This table covers 19 crystals of two elements. The columns give longitudinal speed of sound, basal-plane Drude plasma energy and elastic constant C12, calculated with PBEsol in VASP 6.6.1.

| crystal | structure | longitudinal speed of sound (km/s) | basal-plane Drude plasma energy (eV) | C12 (GPa) |
|---|---|---|---|---|
| ScC2 | P6/mmm | 10.206 | 6.879 | 136.8 |
| MgCu2 | P6/mmm | 4.963 | 8.711 | 87.0 |
| NbN | WC type | 8.784 | 1.767 | 222.6 |
| ZrAg | P4/nmm | 4.752 | 4.702 | 101.0 |
| AuPt | R-3m | 3.832 | 7.183 | 183.3 |
| CrC | WC type | 10.473 | 3.673 | 190.9 |
| TiIr3 | I4/mmm | 5.594 | 5.091 | 238.2 |
| RhRu3 | P-6m2 | 6.808 | 8.024 | 207.5 |
| In3Pd2 | P-3m1 | 4.240 | 6.062 | 84.4 |
| In3Ir2 | P-3m1 | 4.219 | 5.779 | 120.9 |
| Nb2W3 | R-3m | 5.186 | 7.023 | 189.2 |
| NiPd | WC type | 5.210 | 6.007 | 161.7 |
| PdTe2 | CdI2 type | 3.634 | 5.883 | 54.2 |
| YC2 | P6/mmm | 7.640 | 8.128 | 137.9 |
| NbMo2 | P4/mmm | 6.223 | 7.887 | 155.2 |
| LaCu5 | P6/mmm | 4.374 | 3.952 | 83.5 |
| CuRu5 | P-6m2 | 6.466 | 7.457 | 191.8 |
| AuSn | NiAs type | 3.233 | 7.592 | 83.1 |
| WMo2 | I4/mmm | 5.965 | 8.159 | 188.0 |

The basal-plane Drude plasma energy and the elastic constant C12 show no clear relation in this table. Compare In3Pd2 and NiPd. The basal-plane Drude plasma energy is 6.062 eV and 6.007 eV, nearly equal. The elastic constant C12 is 84.4 GPa and 161.7 GPa, clearly different. The basal-plane Drude plasma energy is highest for MgCu2 (8.711 eV) and lowest for NbN (1.767 eV).